Below are 12 crystals that contain aluminium. For each one the table gives the Poisson's ratio, mean nearest-neighbour distance and estimated Vickers hardness, as calculated with MACE-MPA-0+D3(BJ) in MACE.

| crystal | structure | Poisson's ratio | mean nearest-neighbour distance (Å) | estimated Vickers hardness (GPa) |
|---|---|---|---|---|
| Al2InAs3 | C222 | 0.3332 | 2.4875 | 4 |
| Al3In2As4P | Imm2 | 0.3283 | 2.4720 | 4 |
| InAlSb2 | P-4m2 | 0.3258 | 2.7049 | 3 |
| Al3GaSbAs3 | R3m | 0.3177 | 2.4817 | 5 |
| Al2Ga3InAs6 | C222 | 0.3136 | 2.4723 | 5 |
| Al6SbAs2P3 | Cm | 0.3135 | 2.3921 | 6 |
| Al4SbAsP2 | P-42m | 0.3129 | 2.4170 | 6 |
| AlGa2SbAs2 | Imm2 | 0.3066 | 2.4948 | 4 |
| GaAlSb2 | Pmn2_1 | 0.3057 | 2.6498 | 4 |
| AlGa3In2Sb6 | Cm | 0.3047 | 2.6769 | 4 |
| AlGa5Sb6 | C222 | 0.2989 | 2.6506 | 4 |
| AlGa5As6 | C222 | 0.2935 | 2.4536 | 6 |

The highest Poisson's ratio in the table belongs to Al2InAs3 (0.3332). The lowest Poisson's ratio belongs to AlGa5As6 (0.2935). In this table, Poisson's ratio and estimated Vickers hardness show no clear relation to each other. The 7 crystals that contain gallium have a mean Poisson's ratio of 0.3058. The rest average 0.3227.